## Density of states near the Fermi level and maximum atomic spin moment for a set of crystals that contain oxygen

The entries in the table are the density of states near the Fermi level and maximum atomic spin moment of 11 crystals that contain oxygen, computed with LDA in Quantum ESPRESSO 7.5. These calculations start from structures relaxed with r2SCAN, not with the method used for the properties themselves. No calculation enters the mean atomic mass. It follows from the formula of each crystal.

\begin{tabular}{lrrrr}
\hline
crystal & structure & DOS within 0.2 eV of the Fermi level (states/eV per atom) & max. spin moment of an atom (μB) & mean atomic mass (u) \\
\hline
BiFeO3 & cubic perovskite & 0.52 & 2.48 & 62.56 \\
Ba2NbRuO6 & P4/mmm & 0.42 & 0.36 & 56.46 \\
Sr2NiReO6 & I4/m & 0.68 & 1.35 & 51.61 \\
Sr2HfFeO6 & Fm-3m & 0.37 & 1.56 & 50.56 \\
NiAgO2 & R-3m & 0.69 & 0.35 & 49.64 \\
TiTaO4 & I-4m2 & 0.75 & 0.48 & 48.80 \\
Sr2MgReO6 & I4/m & 0.52 & 0.00 & 48.17 \\
BaCrO3 & cubic perovskite & 0.79 & 1.54 & 47.46 \\
Sr2NbRuO6 & P4/mmm & 0.33 & 0.56 & 46.52 \\
InFeO3 & R3c & 0.59 & 3.59 & 43.73 \\
MoO2 & rutile & 0.95 & 0.75 & 42.65 \\
\hline
\end{tabular}

The largest maximum atomic spin moment in the table belongs to InFeO3 (3.59 μB), the smallest to Sr2MgReO6 (0.00 μB). Between the maximum atomic spin moment and the mean atomic mass there is no clear relation in this table. The 3 crystals that contain iron have a mean maximum atomic spin moment of 2.54 μB, compared with 0.67 μB for the rest.